# Crystals that contain tantalum: Drude plasma energy, maximum zone-centre phonon frequency without LO shift, basal-plane phonon-limited resistivity at 300 K and elastic constant C33

Listed below are the Drude plasma energy, maximum zone-centre phonon frequency without LO shift, basal-plane phonon-limited resistivity at 300 K and elastic constant C33 of 11 crystals that contain tantalum. All values were obtained from PBEsol calculations in the unnamed code.

```json
[
  {"crystal": "TaCo2Cu", "structure": "P4/mmm", "Drude plasma energy (eV)": 2.8, "max. phonon at Γ, no LO shift (cm⁻¹)": 268.34, "basal-plane phonon-limited resistivity at 300 K (μΩ cm)": 10.34, "C33 (GPa)": 350.89},
  {"crystal": "TaNb2CN2", "structure": "P3m1", "Drude plasma energy (eV)": 3.9, "max. phonon at Γ, no LO shift (cm⁻¹)": 684.47, "basal-plane phonon-limited resistivity at 300 K (μΩ cm)": 14.15, "C33 (GPa)": 825.78},
  {"crystal": "Ta2CuRu", "structure": "P4mm", "Drude plasma energy (eV)": 3.9, "max. phonon at Γ, no LO shift (cm⁻¹)": 214.78, "basal-plane phonon-limited resistivity at 300 K (μΩ cm)": 20.60, "C33 (GPa)": 324.81},
  {"crystal": "TiTaN2", "structure": "P-3m1", "Drude plasma energy (eV)": 5.0, "max. phonon at Γ, no LO shift (cm⁻¹)": 551.06, "basal-plane phonon-limited resistivity at 300 K (μΩ cm)": 19.09, "C33 (GPa)": 709.10},
  {"crystal": "Ta3MoN2", "structure": "P3m1", "Drude plasma energy (eV)": 5.3, "max. phonon at Γ, no LO shift (cm⁻¹)": 565.00, "basal-plane phonon-limited resistivity at 300 K (μΩ cm)": 35.43, "C33 (GPa)": 452.72},
  {"crystal": "TaMo2N3", "structure": "P-62m", "Drude plasma energy (eV)": 5.5, "max. phonon at Γ, no LO shift (cm⁻¹)": 602.88, "basal-plane phonon-limited resistivity at 300 K (μΩ cm)": 23.13, "C33 (GPa)": 797.60},
  {"crystal": "TaWC", "structure": "P3m1", "Drude plasma energy (eV)": 5.8, "max. phonon at Γ, no LO shift (cm⁻¹)": 681.57, "basal-plane phonon-limited resistivity at 300 K (μΩ cm)": 11.75, "C33 (GPa)": 548.81},
  {"crystal": "ZrTaB2", "structure": "P4/mmm", "Drude plasma energy (eV)": 6.3, "max. phonon at Γ, no LO shift (cm⁻¹)": 638.66, "basal-plane phonon-limited resistivity at 300 K (μΩ cm)": 6.25, "C33 (GPa)": 492.71},
  {"crystal": "TiTaW2", "structure": "P4mm", "Drude plasma energy (eV)": 6.8, "max. phonon at Γ, no LO shift (cm⁻¹)": 280.56, "basal-plane phonon-limited resistivity at 300 K (μΩ cm)": 15.43, "C33 (GPa)": 291.11},
  {"crystal": "HfTa2C3", "structure": "I4/mmm", "Drude plasma energy (eV)": 6.8, "max. phonon at Γ, no LO shift (cm⁻¹)": 653.32, "basal-plane phonon-limited resistivity at 300 K (μΩ cm)": 20.12, "C33 (GPa)": 709.74},
  {"crystal": "TaMo2", "structure": "I4/mmm", "Drude plasma energy (eV)": 7.2, "max. phonon at Γ, no LO shift (cm⁻¹)": 275.61, "basal-plane phonon-limited resistivity at 300 K (μΩ cm)": 3.69, "C33 (GPa)": 435.90}
]
```

Sorting the crystals by Drude plasma energy does not produce any clear ordering in basal-plane phonon-limited resistivity at 300 K. Among the listed crystals, the Drude plasma energy is highest for TaMo2 (7.2 eV) and lowest for TaCo2Cu (2.8 eV).